This screening covers 13 manganese-doped crystals. For each crystal, the maximum atomic spin moment, distance to the site's neighbours, change in volume per atom and substitution energy were computed at the PBEsol level using VASP 6.6.1.

| crystal | crystal structure | defect | max. spin moment of an atom (μB) | mean distance to neighbours (Å) | change in volume (%) | substitution energy (eV) |
|---|---|---|---|---|---|---|
| TaNbAlCo | F-43m | Mn-doped, cell of 32 atoms | 0.764 | 2.55 | −1.8 | −1.593 |
| FeBO3 | R-3c | Mn-doped, cell of 40 atoms | 3.821 | 1.93 | −0.6 | −1.279 |
| TlCu2Te2 | I4/mmm | Mn-doped, cell of 25 atoms | 3.454 | 2.72 | 0.8 | 0.041 |
| Co | fcc | Mn-doped, cell of 27 atoms | 2.786 | 2.48 | 0.8 | 0.417 |
| Ni3Si | Cu3Au type | Mn-doped, cell of 32 atoms | 2.767 | 2.47 | 0.7 | 0.606 |
| Mg6GaCu | Amm2 | Mn-doped, cell of 32 atoms | 3.397 | 2.90 | −1.5 | 0.709 |
| Co3Mo | P6_3/mmc | Mn-doped, cell of 24 atoms | 1.850 | 2.48 | −1.3 | 0.876 |
| ScRu | CsCl type | Mn-doped, cell of 32 atoms | 2.633 | 2.64 | −1.4 | 1.233 |
| TiTa2MoC2 | P3m1 | Mn-doped, cell of 24 atoms | 0.928 | 2.00 | −1.5 | 1.265 |
| TiNbH4 | R-3m | Mn-doped, cell of 24 atoms | 1.395 | 1.79 | −2.8 | 1.705 |
| Al3Ir | Cu3Au type | Mn-doped, cell of 32 atoms | 2.031 | 2.71 | −0.1 | 1.706 |
| TaVC2 | I4_1/amd | Mn-doped, cell of 32 atoms | 1.970 | 2.09 | −1.7 | 2.077 |
| Al3Ga3In2N8 | Pm | Mn-doped, cell of 32 atoms | 3.443 | 1.98 | 0.5 | 3.338 |

The maximum atomic spin moment of Mn-doped FeBO3 is the largest in this set, at 3.821 μB. At the other end, Mn-doped TaNbAlCo has a maximum atomic spin moment of 0.764 μB. Crystals with a larger change in volume per atom tend to have a larger maximum atomic spin moment. The trend is not strict. An example against the trend is Mn-doped Co. Its change in volume per atom of 0.8 % exceeds the −0.6 % of Mn-doped FeBO3. Its maximum atomic spin moment of 2.786 μB is nonetheless smaller than that of Mn-doped FeBO3, which is 3.821 μB. Another exception is found for Mn-doped Al3Ir and Mn-doped Mg6GaCu. The change in volume per atom of Mn-doped Al3Ir is larger, at −0.1 % compared with −1.5 % for Mn-doped Mg6GaCu. Yet the maximum atomic spin moment of Mn-doped Al3Ir is smaller, at 2.031 μB compared with 3.397 μB. The mean maximum atomic spin moment is 1.221 μB for the 3 crystals that contain tantalum. It is 2.758 μB for all other crystals listed.